A table of maximum lasting d-shell moment and maximum instantaneous d-shell moment for crystals that contain gallium

Below you will find 16 crystals that contain gallium. Their maximum lasting d-shell moment and maximum instantaneous d-shell moment were calculated with PBEsol+DMFT, and w2dynamics 1.1.5 on the bands of Quantum ESPRESSO 7.5 was the program used. The structures used here were relaxed beforehand with a different method, PBEsol. The DMFT results are for the paramagnetic state at 600 K.

| crystal | structure | max. lasting moment of a d shell (μB) | max. instantaneous moment of a d shell (μB) |
|---|---|---|---|
| MnGaInTe4 | I-4 | 4.8 | 4.79 |
| Mn3GaCo4 | P4/mmm | 3.3 | 3.50 |
| MnGaNi | P6_3/mmc | 3.2 | 3.40 |
| Mn2GaCo | F-43m | 2.6 | 2.98 |
| GaFe3Co4 | P4/mmm | 2.5 | 2.70 |
| Ga2Fe4Co | R-3m | 1.9 | 2.38 |
| Mn12AlGa3 | Im-3m | 1.9 | 2.61 |
| Mn12Al3Ga | Im-3m | 1.9 | 2.59 |
| GaFe6Ge2 | P-62m | 1.4 | 2.15 |
| MnGa4 | Im-3m | 0.6 | 1.98 |
| Ga6Mo | Fm-3m | 0.3 | 1.79 |
| NbGaN2 | P3m1 | 0.1 | 1.63 |
| Ga12Mo | Im-3 | 0.1 | 1.75 |
| ZrGa5Co | P4/mmm | 0.1 | 1.34 |
| LuGa5Co | P4/mmm | 0.1 | 1.35 |
| MgTiGaIr | F-43m | 0.0 | 1.63 |

Looking down the column, MnGaInTe4 has the largest maximum instantaneous d-shell moment in the table (4.79 μB), while ZrGa5Co has the smallest (1.34 μB). Next, compare maximum lasting d-shell moment and maximum instantaneous d-shell moment. In this table, a larger maximum lasting d-shell moment usually goes along with a larger maximum instantaneous d-shell moment. Looking closely, ZrGa5Co and MgTiGaIr do not fit the pattern. The maximum lasting d-shell moment is 0.1 μB for ZrGa5Co and 0.0 μB for MgTiGaIr, while the maximum instantaneous d-shell moment is 1.34 μB for ZrGa5Co and 1.63 μB for MgTiGaIr, so the maximum instantaneous d-shell moment of ZrGa5Co is smaller. If we average separately, the 7 crystals that contain manganese reach a mean maximum instantaneous d-shell moment of 3.12 μB, and the rest reach 1.86 μB.